## Band gaps in a set of crystals that contain iodine

The table below lists band gaps for 6 crystals that contain iodine, calculated with HSE06@PBE in GPAW. Structural relaxation was done beforehand with PBEsol. The mean atomic mass is fixed by the formula and is not an output of the calculations.

```
crystal,structure,band gap (eV),mean atomic mass (u)
BaSrPI,R3m,2.1,95.71
KNaAgI3,Pmm2,3.4,91.78
Cs2Pb2IBr5,Cmmm,2.0,120.66
Li3Ag3I5Br,P3m1,2.6,88.24
BaSrAsI,R3m,2.0,106.69
Ba2IN,R-3m,2.0,103.89
```

Crystals with a higher mean atomic mass tend to have a smaller band gap, though not in every case. KNaAgI3 and Li3Ag3I5Br go against this tendency. KNaAgI3 has the higher mean atomic mass (91.78 u against 88.24 u), yet its band gap is larger (3.4 eV against 2.6 eV). The mean band gap is 2.0 eV for the 3 crystals that contain barium and 2.7 eV for the rest.